### Crystals of space group P-3m1: elastic constant C13 and elastic constant C12

For 7 crystals of space group P-3m1, elastic constant C13 and elastic constant C12 were calculated with LDA using VASP. The results are given below.

| crystal | C13 (GPa) | C12 (GPa) |
|---|---|---|
| K2PdC2 | 13.4 | 22.2 |
| ScInCu2O4 | 121.9 | 83.0 |
| Si2SeS3 | 9.6 | 44.2 |
| MgBe2N2 | 73.9 | 76.3 |
| MgBe2As2 | 36.1 | 45.8 |
| Ba2TiNbS6 | 26.5 | 40.7 |
| ScAlCu2O4 | 120.9 | 85.2 |

The data show a tendency for a higher elastic constant C13 to go with a higher elastic constant C12. Compare K2PdC2 (elastic constant C13 13.4 GPa, elastic constant C12 22.2 GPa) with Si2SeS3 (elastic constant C13 9.6 GPa, elastic constant C12 44.2 GPa). Here the crystal with the higher elastic constant C13 has the lower elastic constant C12. Of all entries, ScInCu2O4 has the highest elastic constant C13, 121.9 GPa, and Si2SeS3 the lowest, 9.6 GPa.